Table of defect formation energy, gap between filled and empty levels and maximum shift of a host atom for point defects in crystals that contain zirconium

The table lists the defect formation energy, gap between filled and empty levels and maximum shift of a host atom of 8 point defects in crystals that contain zirconium, which we calculate with rev-vdW-DF2 in VASP 6.6.1.

| crystal | crystal structure | defect | defect formation energy (eV) | gap between filled and empty levels (eV) | max. shift of a host atom (Å) |
|---|---|---|---|---|---|
| ZrHf2Se3S3 | P3m1 | Hf vacancy (next to 6 S), cell of 35 atoms | 8.6 | 0.000 | 0.10 |
| ZrSeS | C2/m | Zr interstitial, cell of 37 atoms | -1.9 | 0.000 | 0.14 |
| Zr2Se3S | Cm | Se-on-S antisite, cell of 36 atoms | 0.5 | 0.258 | 0.03 |
| ZrSnSeS3 | P3m1 | S-on-Sn antisite, cell of 24 atoms | 2.7 | 0.311 | 0.30 |
| Zr2HfSe3S3 | P3m1 | Zr vacancy (site 1 of 2), cell of 35 atoms | 6.4 | 0.438 | 1.07 |
| ZrHf3Se5S3 | Cm | Hf vacancy (site 2 of 3), cell of 23 atoms | 6.3 | 0.475 | 1.25 |
| ZrHfSe4 | P-3m1 | Zr vacancy, +1.5% biaxial strain in the (0001) plane, cell of 23 atoms | 5.9 | 0.648 | 0.84 |
| Zr2HfS6 | P-3m1 | Zr vacancy, cell of 35 atoms | 7.2 | 0.956 | 1.24 |

Sorting the rows by maximum shift of a host atom shows that the gap between filled and empty levels mostly grows along with it, so a larger maximum shift of a host atom tends to mean a larger gap between filled and empty levels. The Zr interstitial in ZrSeS and the Se-on-S antisite in Zr2Se3S go against this tendency. The maximum shift of a host atom of the Zr interstitial in ZrSeS is larger (0.14 Å against 0.03 Å), yet its gap between filled and empty levels is smaller (0.000 eV against 0.258 eV). The Hf vacancy in ZrHf3Se5S3 and the Zr vacancy in Zr2HfS6 have nearly the same maximum shift of a host atom (1.25 Å and 1.24 Å), but clearly different values of gap between filled and empty levels: 0.475 eV and 0.956 eV. For the remaining crystals the mean gap between filled and empty levels is 0.190 eV, while for the 5 that contain hafnium it is 0.503 eV.

Defect energies refer to neutral defects, with atoms exchanged with the pure elements.